Listed are 9 sheets that contain sulfur with their minimum direct gap and effective hole mass, as calculated with r2SCAN in VASP. All structures had been relaxed with r2SCAN+D3(BJ) before these calculations.

```
crystal             form  minimum direct gap (eV)  hole mass (mₑ)
ZrHfSe2S2   single layer                     1.09           0.226
ZrSeS           2 layers                     1.53           0.239
ZrHf2Se2S4  single layer                     1.31           0.241
Hf3SeS5         3 layers                     1.89           0.273
Sn2SeS3     single layer                     1.52           0.472
Mo2TeSe2S   single layer                     1.46           0.631
BiSbS3      single layer                     1.63           1.413
ZrS2            5 layers                     1.90           2.751
Ga2SeS          2 layers                     2.27           3.497
```

A larger effective hole mass generally goes with a larger minimum direct gap in this set. Against this tendency, Mo2TeSe2S has a larger effective hole mass than ZrSeS (0.631 mₑ against 0.239 mₑ) and still a smaller minimum direct gap (1.46 eV against 1.53 eV).